Crystals that contain platinum: formation energy and minimum optical phonon frequency

Below are 11 crystals that contain platinum with their formation energy and minimum optical phonon frequency. All values were calculated with LDA using the unnamed plane-wave code.

```
crystal      structure  formation energy (eV/atom)  min. optical phonon at Γ (cm⁻¹)
TiPt3       Cu3Au type                     -0.9018                              108
PdPtSi2         Pmc2_1                     -0.6911                               54
NbPtSe2S2         P2/m                     -0.5907                             -152
TaPt3       Cu3Au type                     -0.5632                              106
PtS2         CdI2 type                     -0.5548                              299
PtSe2        CdI2 type                     -0.4260                              165
PtTe2        CdI2 type                     -0.4195                              109
Nb2PtIrMo4          Pm                     -0.2255                               72
MnPtGe        P6_3/mmc                     -0.1770                               71
Cu4Pt             R-3m                     -0.0266                               58
CoPt7            Fm-3m                     -0.0130                               78
```

The highest minimum optical phonon frequency in the table belongs to PtS2 (299 cm⁻¹), the lowest to NbPtSe2S2 (-152 cm⁻¹). Sorting by minimum optical phonon frequency gives no recognisable order in formation energy. Nearly equal minimum optical phonon frequency does not mean nearly equal formation energy. For TiPt3 and PtTe2 the minimum optical phonon frequency is 108 cm⁻¹ and 109 cm⁻¹, the formation energy -0.9018 eV/atom and -0.4195 eV/atom. In the series PtS2 299 cm⁻¹, PtSe2 165 cm⁻¹, PtTe2 109 cm⁻¹, the minimum optical phonon frequency decreases at every step down the group.

Where the table gives a negative frequency, read it as imaginary. Such a mode indicates that the structure cannot remain stable in this form.